Using PBE in CP2K, we computed the surface energy, mean nearest-neighbour distance, work function and density of states near the Fermi level of 11 films that contain hafnium. The table summarizes what came out.

| crystal | crystal structure | film | surface energy (J/m²) | mean nearest-neighbour distance (Å) | work function (eV) | DOS within 0.2 eV of the Fermi level (states/eV per atom) |
|---|---|---|---|---|---|---|
| HfTi2N3(001) | Immm | 18.3 Å | 2.665 | 2.13 | 3.190 | 0.4 |
| HfN(10-10) | NiAs type | 13.6 Å | 2.115 | 2.23 | 3.712 | 0.3 |
| HfTiN(100) | Cmmm | 10.4 Å | 2.106 | 2.13 | 3.477 | 0.7 |
| HfNi2Si2(100) | I4/mmm | 3.7 Å | 2.064 | 2.34 | 4.526 | 0.6 |
| HfC(001) | rock salt | 16.1 Å | 1.901 | 2.27 | 4.261 | 0.1 |
| HfSi(010) | Pnma | 5.6 Å | 1.844 | 2.54 | 3.951 | 0.4 |
| Hf2Si3Ge(100) | C2 | 8.8 Å | 1.702 | 2.61 | 4.200 | 0.4 |
| HfNbCN(110) | P4/mmm | 11.2 Å | 1.496 | 2.19 | 3.311 | 0.4 |
| HfTiN2(110) | P4/mmm | 6.5 Å | 1.396 | 2.14 | 2.526 | 0.4 |
| HfGe2(001) | Cmcm | 3.8 Å | 1.244 | 2.65 | 4.320 | 0.6 |
| HfSnSe4(001) | I4_1/a | 10.3 Å | 0.325 | 2.66 | 5.932 | 0.4 |

The work function spans a range from 2.526 eV for HfTiN2(110) up to 5.932 eV for HfSnSe4(001). In most rows, a larger work function is paired with a larger mean nearest-neighbour distance. Treat this as a tendency, not a rule. HfNi2Si2(100) and Hf2Si3Ge(100) go against this tendency. The work function of HfNi2Si2(100) (4.526 eV) is larger than that of Hf2Si3Ge(100) (4.200 eV), yet its mean nearest-neighbour distance (2.34 Å) is smaller than the mean nearest-neighbour distance of Hf2Si3Ge(100) (2.61 Å). The 5 crystals that contain nitrogen have a mean work function of 3.243 eV. The others average 4.532 eV.